Calculated change in volume per atom and density of states near the Fermi level for point defects in crystals that contain lutetium

The table lists the change in volume per atom and density of states near the Fermi level of 10 point defects in crystals that contain lutetium. All values were calculated with PBE in VASP.

```
crystal     crystal structure                      defect  change in volume (%)  DOS within 0.4 eV of the Fermi level (states/eV per atom)
Lu2AgIrBi2                R3m  Ru-doped, cell of 24 atoms                 -0.11                                                       0.22
Lu2Ga8Co               P4/mmm                    12.5% Al                 -0.48                                                       0.35
LuInCu2               Heusler                      25% Ag                  4.69                                                       0.35
LuGa5Co                P4/mmm  Sn-doped, cell of 28 atoms                  1.89                                                       0.36
LuInAu2               Heusler                    12.5% Al                 -0.96                                                       0.37
LuSe                rock salt   Y-doped, cell of 32 atoms                  0.49                                                       0.50
LuAg                CsCl type  Ni-doped, cell of 32 atoms                 -1.27                                                       0.60
LuAu                CsCl type                      25% Zr                 -2.46                                                       0.73
LuNi2             cubic Laves                      25% Sc                 -1.78                                                       0.77
LuFe2             cubic Laves                    12.5% Sc                 -0.93                                                       0.93
```

Of all entries, the density of states near the Fermi level of LuFe2 with 12.5% Sc is highest (0.93 states/eV per atom). That of Ru-doped Lu2AgIrBi2 is lowest (0.22 states/eV per atom). The change in volume per atom and the density of states near the Fermi level tend to move in opposite directions. A larger change in volume per atom is mostly found with a lower density of states near the Fermi level. Sn-doped LuGa5Co is an exception. Its change in volume per atom is larger than that of Ru-doped Lu2AgIrBi2 (1.89 % against -0.11 %). Yet its density of states near the Fermi level, 0.36 states/eV per atom, is higher than that of Ru-doped Lu2AgIrBi2, 0.22 states/eV per atom.